Results for crystals of four elements: band gaps

For this report I calculated the band gaps of 8 crystals of four elements with r2SCAN, using GPAW, and the results are collected in the table. For the geometry of each crystal I used structures relaxed earlier with PBEsol. I did not calculate the mean atomic mass, since it can be worked out from the chemical formula alone.

```
crystal	band gap (eV)	mean atomic mass (u)
PtIrSiGe (P4mm)	0.0	122.00
Hg4SiPbP4 (Amm2)	0.0	116.15
NiPtSiGe (Pmn2_1)	0.0	88.62
AlGaSbAs (Pmm2)	0.5	73.35
CdSnPbCl6 (P312)	2.1	72.34
Ba2ScTaO6 (Fm-3m)	3.6	59.66
YScIn2N4 (Pmm2)	1.9	52.44
SiAsPO7 (P2_1)	4.0	24.60
```

As far as I can see, the band gap tends to be smaller where the mean atomic mass is higher, with some exceptions. For CdSnPbCl6 and YScIn2N4, the relation is reversed. The mean atomic mass of CdSnPbCl6 is higher (72.34 u against 52.44 u), but its band gap is larger (2.1 eV against 1.9 eV).